**Calculated density and volume per atom of crystals that contain lithium**

The table below lists the density and volume per atom of 9 crystals that contain lithium, calculated with PET-MAD-S 1.6 in UPET. The mean atomic mass is obtained from the composition and does not depend on the calculations.

```
crystal,structure,density (g/cm³),volume per atom (Å³),mean atomic mass (u)
LiAsSe2,Cc,4.37,22.8,59.95
Li2TiN2,P-3m1,3.40,8.8,17.95
LiAg,P4/mmm,6.11,15.6,57.41
Na3Li3As2,P3m1,2.41,20.7,29.95
LiMg2,R32,1.43,21.5,18.52
Li2GeO3,Cmc2_1,3.53,10.5,22.42
Li4Cd2CS2,P4/mmm,3.89,15.6,36.52
LiAl,Fd-3m,1.77,15.9,16.96
LiAu3,P6_3/mmc,14.97,16.6,149.46
```

No crystal in the table exceeds the density of LiAu3, which is 14.97 g/cm³, and none falls below that of LiMg2, which is 1.43 g/cm³. Crystals with a higher mean atomic mass tend to have a higher density as well, although the relation is not strict. The tendency does not hold for LiAsSe2 and LiAg: with 59.95 u the mean atomic mass of LiAsSe2 is higher than the 57.41 u of LiAg, while the density of LiAsSe2, 4.37 g/cm³, is lower than that of LiAg, 6.11 g/cm³. That LiAsSe2 is less dense than LiAg while having heavier atoms is explained by the space these atoms take up. The volume per atom is 22.8 Å³, compared with 15.6 Å³ for LiAg.